This table holds the change in volume per atom, maximum gap near the Fermi level and distance to the site's neighbours of 7 point defects in crystals that contain barium. All values were computed in VASP 6.6.1 at the PBE level.

| crystal | crystal structure | defect | change in volume (%) | max. gap near the Fermi level (eV) | mean distance to neighbours (Å) |
|---|---|---|---|---|---|
| Ba2ZrPbO6 | P4/mmm | In-doped, cell of 40 atoms | 0.886 | 1.35 | 2.169 |
| BaZrO3 | cubic perovskite | Ni-doped, cell of 40 atoms | -2.620 | 2.12 | 2.005 |
| BaSrCl2F2 | Imma | Se-doped, cell of 24 atoms | 1.492 | 3.91 | 3.260 |
| BaHgGeSe4 | Ama2 | Si-doped, cell of 28 atoms | -0.581 | 1.38 | 2.310 |
| BaSr2P2O8 | R-3m | Pb-doped, cell of 26 atoms | 0.947 | 4.04 | 2.794 |
| BaZr2PbO6 | Pmm2 | 8.33% F | 1.558 | 3.43 | 2.271 |
| BaCaW2O8 | I-4 | N-doped, cell of 24 atoms | 0.937 | 2.69 | 1.866 |

- The change in volume per atom ranges from -2.620 % for Ni-doped BaZrO3 up to 1.558 % for BaZr2PbO6 with 8.33% F.
- Sorting by change in volume per atom roughly sorts by maximum gap near the Fermi level as well, in the same direction.
- Compare In-doped Ba2ZrPbO6 and Ni-doped BaZrO3: the change in volume per atom is 0.886 % for In-doped Ba2ZrPbO6 and -2.620 % for Ni-doped BaZrO3, while the maximum gap near the Fermi level is 1.35 eV and 2.12 eV. So here the larger change in volume per atom goes with the smaller maximum gap near the Fermi level.
- For Pb-doped BaSr2P2O8 the change in volume per atom is 0.947 % and the maximum gap near the Fermi level 4.04 eV. For N-doped BaCaW2O8 the change in volume per atom is about the same, 0.937 %, but the maximum gap near the Fermi level is 2.69 eV.